## The formation energy and mean nearest-neighbour distance of crystals of two elements

The table below lists the formation energy and mean nearest-neighbour distance of 10 crystals of two elements, which I calculated with PET-OMat-S in UPET.

```
crystal	formation energy (eV/atom)	mean nearest-neighbour distance (Å)
FeAs (zinc blende)	0.315	2.2764
NbCo3 (P6_3/mmc)	-0.170	2.5048
AlAg (C2/m)	-0.022	2.6518
TiNi (P2_1/m)	-0.396	2.5440
CuPt3 (Pmmm)	-0.074	2.7152
Co2Ni (I4/mmm)	0.004	2.4621
SiGe4 (C2/m)	0.012	2.4423
ZrAl3 (I4/mmm)	-0.475	2.8409
MnMo (Cmmm)	0.100	2.5654
HfN (zinc blende)	-1.535	2.1243
```

Here formation energy and mean nearest-neighbour distance do not follow each other in any obvious way. If we sort the table by mean nearest-neighbour distance, HfN comes at one end with 2.1243 Å and ZrAl3 at the other with 2.8409 Å.